Calculated surface energy and mean nearest-neighbour distance for a set of films that contain cadmium

The following table presents the surface energy and mean nearest-neighbour distance of 16 films that contain cadmium, as calculated with PET-OMat-S using UPET 0.3.1.

| crystal | crystal structure | film | surface energy (J/m²) | mean nearest-neighbour distance (Å) |
|---|---|---|---|---|
| CdAg2(100) | Immm | 9.1 Å | 0.8 | 2.8937 |
| CdSb4(001) | P2_1/c | 9.1 Å | 0.3 | 2.8653 |
| Li3Cd(110) | Fm-3m | 13.9 Å | 0.5 | 2.8266 |
| MgCd3Te4(11-20) | R3m | 11.5 Å | 0.2 | 2.8105 |
| MgCdTe2(11-20) | P3m1 | 9.2 Å | 0.2 | 2.7842 |
| Cd5Te4S(11-20) | R3m | 6.9 Å | 0.2 | 2.7309 |
| MgZnCd2Te4(010) | Cm | 4.6 Å | 0.2 | 2.6964 |
| CaCd2P2(11-20) | P-3m1 | 6.5 Å | 0.7 | 2.6762 |
| Cd5Te2S3(100) | I-4m2 | 8.8 Å | 0.2 | 2.6101 |
| Cd2HgSeS2(11-20) | P3m1 | 6.4 Å | 0.3 | 2.5380 |
| CdS(110) | zinc blende | 12.4 Å | 0.4 | 2.5234 |
| CdZnS2(11-20) | P3m1 | 9.8 Å | 0.3 | 2.3946 |
| ZnCdSeS(11-20) | P3m1 | 6.2 Å | 0.3 | 2.3927 |
| ZnCdHgS3(010) | Cm | 6.1 Å | 0.3 | 2.3863 |
| CdGeP2(110) | I-42d | 6.1 Å | 0.6 | 2.3715 |
| Mg4CdO5(010) | Immm | 8.7 Å | 0.7 | 2.1454 |

Of all the entries, CdAg2(100) shows the largest mean nearest-neighbour distance (2.8937 Å), while Mg4CdO5(010) shows the smallest mean nearest-neighbour distance (2.1454 Å). Within this table, the surface energy and the mean nearest-neighbour distance show no clear relation to each other.